Listed below are the minimum direct gap, mean nearest-neighbour distance and electron affinity of 16 films that contain arsenic. All values were obtained from calculations with r2SCAN in GPAW.

```
crystal          crystal structure    film  minimum direct gap (eV)  mean nearest-neighbour distance (Å)  electron affinity (eV)
BaAgAs(11-20)             P6_3/mmc   4.5 Å                    1.017                                2.785                    2.43
LiMgAs(110)           half-Heusler   8.8 Å                    1.980                                2.610                    2.73
In2AsP(11-20)                  R3m   8.4 Å                    1.382                                2.554                    3.91
GaInAs2(11-20)                 R3m   6.2 Å                    0.943                                2.493                    4.58
Ga2InAs3(010)                 Imm2  18.7 Å                    0.957                                2.477                    4.18
Al2InAs3(11-20)               P3m1   6.2 Å                    0.859                                2.469                    4.75
AlGa4As5(100)                 Imm2   6.0 Å                    0.841                                2.444                    4.79
GaAs(110)              zinc blende  10.1 Å                    1.468                                2.442                    4.12
AlAs(11-20)               wurtzite  14.0 Å                    2.114                                2.436                    3.80
Ga3AlAs4(11-20)               P3m1   6.0 Å                    1.226                                2.435                    4.44
Al2GaAs3(11-20)               P3m1   8.0 Å                    1.756                                2.435                    4.06
NaBeAs(11-20)             P6_3/mmc   9.6 Å                    1.966                                2.387                    2.82
In2AsN(100)                 Pmn2_1   5.8 Å                    1.008                                2.229                    4.45
BeSiAs2(110)                 I-42d   3.8 Å                    1.696                                2.226                    4.33
GaB2As3(100)                  Imm2   7.2 Å                    0.714                                2.111                    4.56
CsAsF6(11-20)                  R-3   7.4 Å                    6.660                                1.916                    3.03
```

In this set, the mean nearest-neighbour distance is largest for BaAgAs(11-20) and smallest for CsAsF6(11-20), with values of 2.785 Å and 1.916 Å. Within this table, the minimum direct gap gives no clear indication of the mean nearest-neighbour distance.